Here we look at 10 crystals of space group P3m1 that contain arsenic. Their minimum direct gap, minimum optical phonon frequency, lattice parameter a and longitudinal speed of sound were calculated with PBEsol, using GPAW 26.7.0, and are collected in the table.

| crystal | minimum direct gap (eV) | min. optical phonon at Γ (cm⁻¹) | a (Å) | longitudinal speed of sound (km/s) |
|---|---|---|---|---|
| Al3AsP2 | 2.338 | 74.4 | 3.921 | 7.0 |
| Al4As3P | 1.717 | 57.1 | 3.974 | 6.2 |
| B3SbAsP | 1.560 | 102.6 | 3.425 | 7.6 |
| CuAsS2 | 0.822 | 41.6 | 3.677 | 5.5 |
| Al4SbAs3 | 0.593 | 44.4 | 4.091 | 5.4 |
| Ag2PbAsI | 0.560 | 29.8 | 4.417 | 2.8 |
| B3BiSbAs | 0.543 | 69.7 | 3.644 | 5.6 |
| Al4Sb2AsP | 0.344 | 39.4 | 4.134 | 5.3 |
| AlGaBAs3 | 0.214 | 57.1 | 3.802 | 5.7 |
| AlGaInAs3 | 0.190 | 43.7 | 4.110 | 4.7 |

On the whole, a higher minimum optical phonon frequency goes with a higher longitudinal speed of sound in this table. Not every pair follows this. Although B3BiSbAs has a higher minimum optical phonon frequency than Al4As3P (69.7 cm⁻¹ against 57.1 cm⁻¹), its longitudinal speed of sound is lower (5.6 km/s against 6.2 km/s). A mean longitudinal speed of sound of 6.5 km/s is found for the 4 crystals that contain phosphorus, and one of 5.0 km/s for the rest.